**Minimum direct gap and formation energy calculated for crystals that contain mercury**

The following table summarizes the minimum direct gap and formation energy of 6 crystals that contain mercury, as calculated with GPAW 26.7.0 at the LDA level. The mean atomic mass in the table is not a result of the calculations but follows directly from the chemical formula.

```
crystal	structure	minimum direct gap (eV)	mean atomic mass (u)	formation energy (eV/atom)
Zn3HgSeS3	P3m1	0.1	71	-0.668
Cs2Hg2Sb2SeS5	Cm	1.3	96	-0.609
HgPbS2	R3m	0.9	118	-0.283
Ag2HgI4	P-42m	0.9	132	-0.518
HgPbTeS	R3m	0.4	142	-0.147
HgPbTeSe	R3m	0.4	154	-0.121
```

- Of all entries, HgPbTeSe shows the highest formation energy (-0.121 eV/atom) and Zn3HgSeS3 the lowest (-0.668 eV/atom).
- In most cases, the mean atomic mass is higher where the formation energy is higher.
- This tendency does not hold for HgPbS2 and Ag2HgI4. Although HgPbS2 has the higher formation energy of the two (-0.283 eV/atom against -0.518 eV/atom), its mean atomic mass, 118 u, is lower than that of Ag2HgI4, 132 u.
- Averaged over the 3 crystals that contain lead, the formation energy is -0.184 eV/atom. For the rest of the table, the average is -0.598 eV/atom.

Whether all of these crystals can actually be prepared is not shown by calculations of this type, and some of them exist only as theoretical structures.